Here we collect 10 point defects in crystals that contain oxygen and their maximum atomic spin moment and maximum atomic orbital moment. Every value was calculated with PBEsol+SOC, using VASP 6.6.1. We relaxed the structures with r2SCAN first and then ran the calculations on them.

| crystal | crystal structure | defect | max. spin moment of an atom (μB) | max. orbital moment of an atom (μB) |
|---|---|---|---|---|
| PbO2 | Pbcn | In-doped, cell of 24 atoms | 0.36 | 0.003 |
| Ba2TiSnO6 | Fm-3m | 4.17% P | 0.31 | 0.004 |
| SrMoO4 | I4_1/a | Ti-doped, cell of 24 atoms | 0.52 | 0.005 |
| LaTaO4 | Cmc2_1 | Ba-doped, cell of 24 atoms | 0.35 | 0.006 |
| BaY2O4 | spinel | Ba vacancy, cell of 27 atoms | 0.36 | 0.009 |
| SrO | rock salt | Si-doped, cell of 32 atoms | 0.46 | 0.011 |
| BaNiO2 | Cmcm | 25% Al | 0.36 | 0.012 |
| Mn3WO6 | R-3 | Mo-doped, cell of 40 atoms | 4.37 | 0.036 |
| ZnMoO4 | P2/c | Cu-doped, cell of 24 atoms | 0.58 | 0.108 |
| CoPdO2 | R-3m | Co-on-Pd antisite, cell of 28 atoms | 1.60 | 0.238 |

The maximum atomic spin moment ranges from 0.31 μB for Ba2TiSnO6 with 4.17% P up to 4.37 μB for Mo-doped Mn3WO6. On the whole, the maximum atomic orbital moment and the maximum atomic spin moment go up together: a larger maximum atomic orbital moment tends to come with a larger maximum atomic spin moment. BaNiO2 with 25% Al and Ti-doped SrMoO4 go the other way. Although the maximum atomic orbital moment of BaNiO2 with 25% Al (0.012 μB) is larger than that of Ti-doped SrMoO4 (0.005 μB), the maximum atomic spin moment of BaNiO2 with 25% Al (0.36 μB) is smaller than that of Ti-doped SrMoO4 (0.52 μB).